## Films with (11-20) faces: work function and surface energy

Table below has 10 films with (11-20) faces. Columns: work function and surface energy. All values calculated with PBEsol in GPAW.

| crystal | crystal structure | film | work function (eV) | surface energy (J/m²) |
|---|---|---|---|---|
| Y(11-20) | hcp | 3.6 Å | 2.8 | 1.2 |
| Zr(11-20) | hcp | 8.0 Å | 3.2 | 1.8 |
| Lu2Pt2BiSb(11-20) | R3m | 6.9 Å | 4.0 | 1.3 |
| TaWC(11-20) | P3m1 | 6.1 Å | 4.1 | 3.8 |
| VInC2(11-20) | R3m | 5.1 Å | 4.1 | 1.8 |
| Al3Rh(11-20) | P-6m2 | 7.3 Å | 4.2 | 1.6 |
| Al2Ni(11-20) | P-3m1 | 8.3 Å | 4.4 | 1.6 |
| ZnCoAsBr(11-20) | R3m | 7.0 Å | 4.5 | 0.2 |
| CoNi(11-20) | R-3m | 4.9 Å | 4.6 | 2.8 |
| PtTeS(11-20) | P3m1 | 5.8 Å | 5.1 | 0.9 |

For work function, PtTeS(11-20) is at the top with 5.1 eV and Y(11-20) at the bottom with 2.8 eV. Surface energy shows no clear dependence on work function in these rows.